## Table of substitution energy, distance to the site's neighbours and change in volume per atom for aluminium-doped crystals

Entries: 8 aluminium-doped crystals. For each, substitution energy, distance to the site's neighbours and change in volume per atom as calculated with SevenNet-0 (SevenNet 0.13.0).

```
crystal    crystal structure                      defect  substitution energy (eV)  mean distance to neighbours (Å)  change in volume (%)
Ca2Mg3Si                R-3m  Al-doped, cell of 24 atoms                     0.199                           3.0177                 1.386
SiC                   P6_3mc  Al-doped, cell of 48 atoms                     0.825                           1.9788                 0.674
CoSi                   P2_13  Al-doped, cell of 32 atoms                    -0.186                           2.5686                 0.603
NiRu                    R-3m  Al-doped, cell of 32 atoms                    -1.515                           2.6497                 0.501
WSiGe                   I4mm  Al-doped, cell of 27 atoms                    -0.088                           2.6935                 0.479
Si3Ge3N8                 P-6  Al-doped, cell of 28 atoms                    -1.526                           1.8507                 0.311
ZnS                      R3m  Al-doped, cell of 30 atoms                    -0.330                           2.2878                 0.220
ZrHfGe2O8              I-4m2  Al-doped, cell of 36 atoms                    -1.449                           1.7662                -0.134
```

Of all entries, Al-doped Ca2Mg3Si has the largest change in volume per atom and Al-doped ZrHfGe2O8 the smallest (1.386 % and -0.134 %). In most rows a higher substitution energy goes with a larger change in volume per atom. Exception: Al-doped ZnS has the higher substitution energy (-0.330 eV vs -1.515 eV for Al-doped NiRu), but its change in volume per atom is smaller (0.220 % vs 0.501 %). One more deviation concerns Al-doped ZrHfGe2O8 and Al-doped Si3Ge3N8. Of the two, Al-doped ZrHfGe2O8 has the higher substitution energy, -1.449 eV to -1.526 eV. Its change in volume per atom (-0.134 %) is nevertheless smaller than that of Al-doped Si3Ge3N8 (0.311 %). The 5 crystals that contain silicon average 0.691 % in change in volume per atom. The others average 0.196 %. Reference for the defect energies is the pure elements, with which atoms are exchanged. All defects are neutral.